Surface energy, density of states near the Fermi level and mean nearest-neighbour distance, computed for films with (001) faces

So what's in the table: 18 films with (001) faces, with surface energy, density of states near the Fermi level and mean nearest-neighbour distance for each, worked out using r2SCAN in the unnamed plane-wave code.

| crystal | crystal structure | film | surface energy (J/m²) | DOS within 0.2 eV of the Fermi level (states/eV per atom) | mean nearest-neighbour distance (Å) |
|---|---|---|---|---|---|
| Y(001) | fcc | 14.9 Å | 1.0 | 2.010 | 3.5078 |
| ThBiSe(001) | P4/nmm | 8.7 Å | 0.7 | 0.512 | 3.1717 |
| Te(001) | Pm-3m | 6.4 Å | 0.3 | 0.739 | 3.1556 |
| ThPd(001) | Pnma | 14.5 Å | 1.4 | 0.895 | 2.9212 |
| Al(001) | fcc | 4.0 Å | 1.1 | 0.477 | 2.8242 |
| AlAs(001) | rock salt | 7.9 Å | 0.6 | 0.495 | 2.5717 |
| WGe(001) | P2_13 | 5.0 Å | 1.6 | 0.410 | 2.5386 |
| TiSiGe(001) | P2/c | 12.0 Å | 1.7 | 0.533 | 2.5294 |
| Al2Co(001) | I4/mmm | 4.1 Å | 1.7 | 1.235 | 2.4913 |
| Cu(001) | fcc | 3.6 Å | 1.8 | 0.326 | 2.4604 |
| V4Pd5(001) | I4/mmm | 3.7 Å | 1.9 | 1.108 | 2.4416 |
| FeNi(001) | Pmma | 4.3 Å | 2.1 | 0.604 | 2.4042 |
| PtSi(001) | Pnma | 12.0 Å | 1.6 | 0.277 | 2.3995 |
| NiSi(001) | Pmmn | 18.7 Å | 2.0 | 0.322 | 2.3278 |
| ZrN(001) | rock salt | 11.4 Å | 1.6 | 0.339 | 2.2525 |
| TiC(001) | rock salt | 12.9 Å | 1.8 | 0.132 | 2.1233 |
| Ti2N(001) | rutile | 6.1 Å | 2.9 | 0.943 | 1.9713 |
| IrO2(001) | Pa-3 | 12.2 Å | 2.1 | 0.747 | 1.9593 |

Of all the crystals listed, Y(001) comes out with the largest mean nearest-neighbour distance, 3.5078 Å, while IrO2(001) has the smallest, 1.9593 Å. Surface energy and mean nearest-neighbour distance mostly pull in opposite directions in this table. One exception is Cu(001) against ZrN(001): Cu(001) has the higher surface energy (1.8 J/m² versus 1.6 J/m²), but its mean nearest-neighbour distance is larger, 2.4604 Å versus 2.2525 Å. Likewise, for FeNi(001) and TiC(001) the surface energy is higher for FeNi(001) (2.1 J/m² vs. 1.8 J/m²), while the mean nearest-neighbour distance of FeNi(001) is larger, 2.4042 Å against 2.1233 Å.